Using SevenNet 0.13.0 and SevenNet-l3i5, we determined the surface energy and mean nearest-neighbour distance of 7 films with (11-20) faces. The table summarizes these results.

\begin{tabular}{lrrrr}
\hline
crystal & crystal structure & film & surface energy (J/m²) & mean nearest-neighbour distance (Å) \\
\hline
GaInSbP(11-20) & R3m & 8.4 Å & 0.244 & 2.5295 \\
CoRh(11-20) & WC type & 5.2 Å & 2.162 & 2.4236 \\
CoCu(11-20) & WC type & 8.6 Å & 1.922 & 2.3949 \\
SrCa3O4(11-20) & R-3m & 3.4 Å & 0.991 & 2.1912 \\
TiTaC2(11-20) & R-3m & 7.7 Å & 3.030 & 2.1406 \\
Al2TeC(11-20) & R3m & 5.4 Å & 0.664 & 2.0637 \\
CdGeN2(11-20) & R3m & 8.4 Å & 0.529 & 1.9326 \\
\hline
\end{tabular}

No clear relation between the mean nearest-neighbour distance and the surface energy was found in this table. The largest mean nearest-neighbour distance in the table was found for GaInSbP(11-20), at 2.5295 Å, and the smallest for CdGeN2(11-20), at 1.9326 Å.